# Maximum shift of a host atom and outward shift of the neighbours of oxygen vacancies

The table below lists maximum shift of a host atom and outward shift of the neighbours for 12 oxygen vacancies, calculated with PBE in the unnamed code.

| crystal | crystal structure | defect | max. shift of a host atom (Å) | mean outward shift of neighbours (Å) |
|---|---|---|---|---|
| HfCdO3 | Cm | O vacancy (site 3 of 6), cell of 29 atoms | 1.150 | 0.0 |
| ZnSn2O3 | – | O vacancy (next to 1 Sn and 3 Zn), sheet, cell of 35 atoms | 1.097 | 0.0 |
| Ba3Nb2ZnO9 | P-3m1 | O vacancy (next to 1 Nb and 1 Zn), cell of 29 atoms | 0.692 | −0.3 |
| Ba4FeNiO8 | Pc | O vacancy (site 8 of 8), cell of 27 atoms | 0.673 | 0.2 |
| TaNbO5 | Immm | O vacancy (site 1 of 5), cell of 41 atoms | 0.259 | 0.1 |
| Sr3Ti2O7 | I4/mmm | O vacancy (site 3 of 3), cell of 47 atoms | 0.241 | 0.2 |
| SnSiO4 | Cmmm | O vacancy (3-fold site), cell of 23 atoms | 0.235 | 0.1 |
| VIr2RuO8 | Cmm2 | O vacancy (site 3 of 4), cell of 23 atoms | 0.234 | −0.1 |
| Ba3HfPb2O9 | P4/mmm | O vacancy (site 2 of 4), cell of 29 atoms | 0.191 | 0.0 |
| Ca3ZnCu2O6 | P2/m | O vacancy (site 4 of 4), cell of 23 atoms | 0.186 | −0.1 |
| BaTiO3 | P4mm | O vacancy (2-fold site), cell of 39 atoms | 0.185 | 0.2 |
| Al5HO8 | P6_3mc | O vacancy (site 3 of 4), cell of 27 atoms | 0.056 | 0.0 |

In this table I see no clear relation between maximum shift of a host atom and outward shift of the neighbours. Although the O vacancy in Ca3ZnCu2O6 and the O vacancy in BaTiO3 share nearly the same maximum shift of a host atom (0.186 Å, 0.185 Å), they differ clearly in outward shift of the neighbours (−0.1 Å, 0.2 Å).